The volume per atom and density given here for 18 crystals that contain aluminium are results of PBE+D3(BJ) calculations run in VASP 6.6.1. The mean atomic mass is not a result of the calculations but follows from the formula.

| crystal | structure | mean atomic mass (u) | volume per atom (Å³) | density (g/cm³) |
|---|---|---|---|---|
| AlRu | CsCl type | 64 | 13.1 | 8.09 |
| SrAlSi | P-6m2 | 48 | 24.0 | 3.29 |
| TiAl3 | Pmm2 | 32 | 15.6 | 3.43 |
| AlN | wurtzite | 20 | 10.4 | 3.27 |
| Al32Si | Pm | 27 | 16.1 | 2.79 |
| Ti3AlC | Pm-3m | 37 | 14.1 | 4.30 |
| Al2O3 | P-6m2 | 20 | 10.3 | 3.28 |
| YAl2 | cubic Laves | 48 | 19.6 | 4.03 |
| Al2Te2O | P-3m1 | 65 | 19.7 | 5.47 |
| AlCl | rock salt | 31 | 29.9 | 1.74 |
| TiAl2 | Cmmm | 34 | 15.3 | 3.68 |
| Al2Au | antifluorite | 84 | 17.9 | 7.76 |
| AlSi16 | P1 | 28 | 18.8 | 2.47 |
| Al2O3 | R-3c | 20 | 8.6 | 3.95 |
| Al2Cu | P4/mmm | 39 | 15.7 | 4.14 |
| AlCo | CsCl type | 43 | 11.2 | 6.38 |
| AlN | zinc blende | 20 | 10.4 | 3.26 |
| Al2O3 | Pmm2 | 20 | 9.6 | 3.53 |

- Of all entries, AlRu has the highest density (8.09 g/cm³) and AlCl the lowest density (1.74 g/cm³).
- As a tendency, the mean atomic mass increases with the density.
- An exception appears when Al2O3 (P-6m2) is compared with AlCl. With a density of 3.28 g/cm³ against 1.74 g/cm³, Al2O3 (P-6m2) has the higher density, while its mean atomic mass (20 u) is lower than that of AlCl (31 u).
- The lower density of AlCl does not come from lighter atoms, since its atoms are the heavier ones. It comes from the room they take up. The volume per atom is 29.9 Å³ for AlCl and 10.3 Å³ for Al2O3 (P-6m2). Since density is mass over volume per atom, this settles the comparison.
- Averaged over the 3 crystals that contain silicon, the density is 2.85 g/cm³. The remaining crystals average 4.42 g/cm³.
- With a density of 3.29 g/cm³, SrAlSi is close to Al2O3 (P-6m2) at 3.28 g/cm³. The mean atomic mass of SrAlSi, 48 u, differs clearly from the 20 u of Al2O3 (P-6m2).